## Effective electron mass, density, band gap and volume per atom for a set of crystals of space group I-4

The table below holds the effective electron mass, density, band gap and volume per atom for 11 crystals of space group I-4. All values are computed with PBE in CP2K 2026.2.

| crystal | electron mass (mₑ) | density (g/cm³) | band gap (eV) | volume per atom (Å³) |
|---|---|---|---|---|
| Zr2HfGeO8 | 1.2 | 6.937 | 4.089 | 11.203 |
| BaCaHfSnO6 | 0.4 | 6.756 | 3.465 | 14.025 |
| KLi2AgF4 | 0.7 | 3.431 | 2.644 | 14.329 |
| BaSrZrTiO6 | 0.6 | 5.530 | 2.315 | 13.814 |
| AgMo2BiO8 | 1.5 | 6.250 | 2.006 | 14.097 |
| Li2AlInTe4 | 0.2 | 4.309 | 1.724 | 32.089 |
| SiSnSe4 | 0.8 | 4.122 | 1.537 | 31.069 |
| CrAgMoBiO8 | 1.6 | 5.988 | 1.353 | 13.700 |
| Ge5SnN8 | 0.2 | 5.686 | 1.012 | 12.388 |
| ZnGa2Te4 | 0.1 | 5.328 | 0.976 | 31.845 |
| ZnGaInTe4 | 0.1 | 5.392 | 0.847 | 33.448 |

The density is highest for Zr2HfGeO8, at 6.937 g/cm³, and lowest for KLi2AgF4, at 3.431 g/cm³. Crystals with a larger volume per atom mostly have a lower density. ZnGaInTe4 has a larger volume per atom than KLi2AgF4 (33.448 Å³ against 14.329 Å³), yet its density is higher (5.392 g/cm³ against 3.431 g/cm³). Compared with KLi2AgF4, ZnGaInTe4 is denser although its volume per atom is larger. Density equals the mean atomic mass divided by the volume per atom, and the mean atomic mass of ZnGaInTe4 is 109 u, against 30 u for KLi2AgF4. That explains it. For the 5 crystals that contain oxygen, the density averages 6.292 g/cm³, against 4.711 g/cm³ for the remaining ones. The volume per atom hardly differs between KLi2AgF4 and AgMo2BiO8, at 14.329 Å³ and 14.097 Å³, yet the density is 3.431 g/cm³ for KLi2AgF4 and 6.250 g/cm³ for AgMo2BiO8. Measured band gaps are usually larger than those calculated with PBE.